Table of density and mean nearest-neighbour distance for crystals that contain fluorine

Listed here are 12 crystals that contain fluorine together with their density and mean nearest-neighbour distance, as calculated in GPAW at the PBE+D3(BJ) level. No calculation is needed for the mean atomic mass, which is determined by the formula.

| crystal | density (g/cm³) | mean nearest-neighbour distance (Å) | mean atomic mass (u) |
|---|---|---|---|
| GaInBiF (P6_3mc) | 6.1 | 2.62 | 103.13 |
| AgF2 (Pbca) | 5.6 | 2.10 | 48.62 |
| BaSnF4 (P4/nmm) | 5.2 | 2.34 | 55.34 |
| Cs2CuSbF6 (P4/mmm) | 4.7 | 2.36 | 56.51 |
| YTaBr7F (P1) | 4.5 | 2.42 | 84.82 |
| Ca2CdSnF8 (P4mm) | 4.3 | 2.23 | 38.60 |
| MoGeN2F4 (Amm2) | 3.8 | 1.77 | 34.07 |
| GeF2 (Pnma) | 3.7 | 1.90 | 36.88 |
| TiSiN2F2 (Cmmm) | 3.6 | 1.90 | 23.66 |
| SbPF10 (P-1) | 3.4 | 1.74 | 28.56 |
| AsPF10 (P-1) | 3.0 | 1.69 | 24.66 |
| NaF (rock salt) | 2.8 | 2.31 | 20.99 |

Of the crystals listed, GaInBiF has the largest mean nearest-neighbour distance (2.62 Å) and AsPF10 the smallest (1.69 Å). There is a broad tendency for the mean atomic mass and the mean nearest-neighbour distance to rise together, with some exceptions. MoGeN2F4 and NaF run against this trend. The mean atomic mass of MoGeN2F4 is higher (34.07 u versus 20.99 u), while its mean nearest-neighbour distance is smaller (1.77 Å versus 2.31 Å).